# Reading a table of crystals of two elements: minimum optical phonon frequency, volume per atom, bulk modulus and formation energy

The minimum optical phonon frequency, volume per atom, bulk modulus and formation energy of 11 crystals of two elements appear in the table that follows. They come from calculations with PET-MAD-S 1.6, carried out in UPET.

```json
[
  {"crystal": "TaN (NiAs type)", "min. optical phonon at Γ (cm⁻¹)": 126.8, "volume per atom (Å³)": 10.6, "bulk modulus (GPa)": 290.0, "formation energy (eV/atom)": -1.0783},
  {"crystal": "AlIr7 (Fm-3m)", "min. optical phonon at Γ (cm⁻¹)": 71.8, "volume per atom (Å³)": 14.1, "bulk modulus (GPa)": 258.9, "formation energy (eV/atom)": -0.2036},
  {"crystal": "MoP (WC type)", "min. optical phonon at Γ (cm⁻¹)": 342.4, "volume per atom (Å³)": 14.4, "bulk modulus (GPa)": 196.2, "formation energy (eV/atom)": -0.6951},
  {"crystal": "TiSi (Cmmm)", "min. optical phonon at Γ (cm⁻¹)": 157.1, "volume per atom (Å³)": 14.5, "bulk modulus (GPa)": 132.9, "formation energy (eV/atom)": -0.5402},
  {"crystal": "Hf8C5 (R-3m)", "min. optical phonon at Γ (cm⁻¹)": 124.3, "volume per atom (Å³)": 15.2, "bulk modulus (GPa)": 139.3, "formation energy (eV/atom)": -0.8899},
  {"crystal": "NbW3 (P4/mmm)", "min. optical phonon at Γ (cm⁻¹)": 130.2, "volume per atom (Å³)": 16.4, "bulk modulus (GPa)": 200.8, "formation energy (eV/atom)": -0.0344},
  {"crystal": "Ga2Mo (P6_3/mmc)", "min. optical phonon at Γ (cm⁻¹)": -95.0, "volume per atom (Å³)": 16.5, "bulk modulus (GPa)": 137.4, "formation energy (eV/atom)": 0.2682},
  {"crystal": "AgMo (Cmmm)", "min. optical phonon at Γ (cm⁻¹)": 57.2, "volume per atom (Å³)": 16.5, "bulk modulus (GPa)": 154.6, "formation energy (eV/atom)": 0.5635},
  {"crystal": "LiGa2 (P6/mmm)", "min. optical phonon at Γ (cm⁻¹)": 79.3, "volume per atom (Å³)": 16.7, "bulk modulus (GPa)": 49.1, "formation energy (eV/atom)": -0.2959},
  {"crystal": "Nb7Mo (Pm-3)", "min. optical phonon at Γ (cm⁻¹)": 110.1, "volume per atom (Å³)": 18.0, "bulk modulus (GPa)": 138.1, "formation energy (eV/atom)": 0.0272},
  {"crystal": "Ta2S5 (I4/mmm)", "min. optical phonon at Γ (cm⁻¹)": -90.0, "volume per atom (Å³)": 33.8, "bulk modulus (GPa)": 63.1, "formation energy (eV/atom)": -0.6218}
]
```

The volume per atom and the bulk modulus broadly move in opposite directions: the crystals with a larger volume per atom are, for the most part, those with a lower bulk modulus. This does not hold for every pair. Although the volume per atom of AgMo (16.5 Å³) is larger than that of TiSi (14.5 Å³), the bulk modulus of AgMo is higher: 154.6 GPa against 132.9 GPa. With volumes per atom of 16.5 Å³ and 16.7 Å³, AgMo and LiGa2 are close in volume per atom. Their bulk moduli, however, are 154.6 GPa and 49.1 GPa respectively. No crystal in the table exceeds the bulk modulus of TaN, which is 290.0 GPa, and none falls below that of LiGa2, which is 49.1 GPa. In the table, a negative phonon frequency stands for an imaginary one. An imaginary frequency tells us that the structure is not stable in this form.